Crystals that contain gallium: band gaps

The table below lists the band gaps of 10 crystals that contain gallium, calculated with PBEsol in GPAW. The crystal structures had been relaxed with LDA beforehand. No calculation is involved in the mean atomic mass, which is fixed by the chemical formula.

| crystal | band gap (eV) | mean atomic mass (u) |
|---|---|---|
| YAlGaN3 (Cm) | 2.2 | 38 |
| GaAlP2 (P-4m2) | 1.4 | 40 |
| GaAlAs2 (P3m1) | 0.9 | 62 |
| KGaCuAs2 (P-4m2) | 0.0 | 64 |
| Ga3AlAs4 (Cm) | 0.8 | 67 |
| RbGaCuAs2 (P-4m2) | 0.0 | 74 |
| Ga2InAs3 (Imm2) | 0.2 | 80 |
| GaAlSb2 (P3m1) | 0.3 | 85 |
| Ga3CoAu (P3m1) | 0.0 | 93 |
| AlGa2InSb4 (Ima2) | 0.2 | 96 |

Taken as a group, the 6 crystals that contain aluminium have a mean band gap of 1.0 eV, against 0.1 eV for the rest of the table. In general, the mean atomic mass is lower where the band gap is larger.

A counterexample is provided by GaAlSb2 and KGaCuAs2. The former has the larger band gap, 0.3 eV as opposed to 0.0 eV, but the higher mean atomic mass, 85 u as opposed to 64 u. Another case of this kind concerns AlGa2InSb4 and RbGaCuAs2. The band gap of AlGa2InSb4, at 0.2 eV, is larger than the 0.0 eV found for RbGaCuAs2. Nevertheless, its mean atomic mass is higher, with 96 u compared with 74 u.